**Point defects in crystals that contain hafnium compared by density of states near the Fermi level, distance to the site's neighbours and change in volume per atom**

For 9 point defects in crystals that contain hafnium, the table gives density of states near the Fermi level, distance to the site's neighbours and change in volume per atom. Everything in it was computed with r2SCAN in the unnamed code.

| crystal | crystal structure | defect | DOS within 0.4 eV of the Fermi level (states/eV per atom) | mean distance to neighbours (Å) | change in volume (%) |
|---|---|---|---|---|---|
| Hf4AlN3 | P6_3/mmc | 25% Si | 0.25 | 2.9718 | -0.79 |
| ZrHfSbAs | P6_3mc | Ta-doped, cell of 32 atoms | 0.29 | 2.7723 | -0.85 |
| HfTiSi4 | C2/m | 4.17% Al | 0.24 | 2.6854 | 0.37 |
| Zr2Hf3N5 | R-3m | 20% O | 0.32 | 2.3285 | 0.06 |
| HfTaN2 | Amm2 | 16.7% Zr | 0.31 | 2.2637 | 0.29 |
| Zr3HfTiN5 | R3m | 6.67% C | 0.33 | 2.2618 | 0.54 |
| HfN | rock salt | B-doped, cell of 32 atoms | 0.28 | 2.2591 | 1.19 |
| ZrHfN | Pmn2_1 | Ta-doped, cell of 24 atoms | 0.40 | 2.1993 | -1.37 |
| HfTi4N5 | R-3m | 20% C | 0.37 | 2.1414 | 1.29 |

There is a general tendency for the distance to the site's neighbours to be smaller where the density of states near the Fermi level is higher, with some exceptions. It doesn't hold for Zr2Hf3N5 with 20% O and B-doped HfN. With 0.32 states/eV per atom against 0.28 states/eV per atom, Zr2Hf3N5 with 20% O has the higher density of states near the Fermi level of the two, yet its distance to the site's neighbours (2.3285 Å) is larger than that of B-doped HfN (2.2591 Å). Of all the crystals listed, Ta-doped ZrHfN has the highest density of states near the Fermi level and HfTiSi4 with 4.17% Al the lowest density of states near the Fermi level: 0.40 states/eV per atom and 0.24 states/eV per atom, respectively. For the 4 crystals that contain zirconium, the mean density of states near the Fermi level is 0.34 states/eV per atom. For all the others it is 0.29 states/eV per atom.